So far, 11 crystals of space group R-3 have been calculated with PBE+U in VASP, and their formation energy and band gap on the k-point mesh are listed in the table. Zero stands for any gap under 0.1 eV. Only the mean atomic mass does not come from the calculations, since it follows directly from the formula.

```
crystal     mean atomic mass (u)  formation energy (eV/atom)  gap on the k-point mesh (eV)
Li8MnO6                    13.76                      -2.108                           2.0
Na6CrCuF12                 24.07                      -2.818                           0.9
V3CuO7                     29.85                      -2.092                           0.0
CaMn2As2O8                 32.91                      -2.115                           2.5
MnCuO3                     33.30                      -1.429                           0.0
SrMn2Co2O8                 34.10                      -1.710                           1.5
Ni3PdF8                    36.21                      -2.055                           1.4
SrMn2Sb2O8                 43.77                      -2.036                           0.9
CrCuAg6F12                 49.54                      -1.723                           0.3
GdGaRh5                   105.93                      -0.384                           0.0
NdEu2Pd2                  132.20                      -0.606                           0.0
```

At -0.384 eV/atom, the formation energy of GdGaRh5 is the highest in the set, while Na6CrCuF12 comes lowest with -2.818 eV/atom. Where the formation energy is higher, the mean atomic mass is usually higher too. The trend does not hold for MnCuO3 and SrMn2Sb2O8. Although MnCuO3 has the higher formation energy (-1.429 eV/atom against -2.036 eV/atom), its mean atomic mass is lower: 33.30 u against 43.77 u. On average, the formation energy comes to -2.199 eV/atom for the 3 crystals that contain fluorine, against -1.560 eV/atom for the rest.

From calculations of this kind alone, it cannot be said whether every one of these crystals can be made. Some exist only on paper.